The table below lists the net spin moment per atom outside the frozen 4f shells and volume per atom of 11 crystals of three elements, all of which were calculated with PBE in VASP.

```
crystal    structure  net moment per atom, without frozen 4f (μB)  volume per atom (Å³)
DyBeFe12       Fm-3c                                         1.93                 12.88
Tb2Fe17C2       C2/m                                         1.69                 12.59
Dy12Mn6Al       Im-3                                         0.43                 23.89
Tb3Ga4Co9      Pm-3m                                         0.39                 14.42
Dy4MgMn        F-43m                                         0.26                 26.89
PrMn9In2      P4/mbm                                         0.20                 15.37
Tm9Co5Si8       Immm                                         0.03                 18.06
Ho2NiB10        Pbam                                         0.00                  9.73
SmNi4As12       Im-3                                         0.00                 18.08
Tm3Ni6Sn5       Immm                                         0.00                 18.13
Nd2CrAl3    P6_3/mmc                                         0.00                 22.94
```

The calculated volume per atom reaches its largest value for Dy4MgMn, namely 26.89 Å³, and its smallest for Ho2NiB10, namely 9.73 Å³. No evident connection between the net spin moment per atom outside the frozen 4f shells and the volume per atom can be read from the table. Averaged over the 3 crystals that contain manganese, the volume per atom comes to 22.05 Å³, compared with 15.85 Å³ for the others.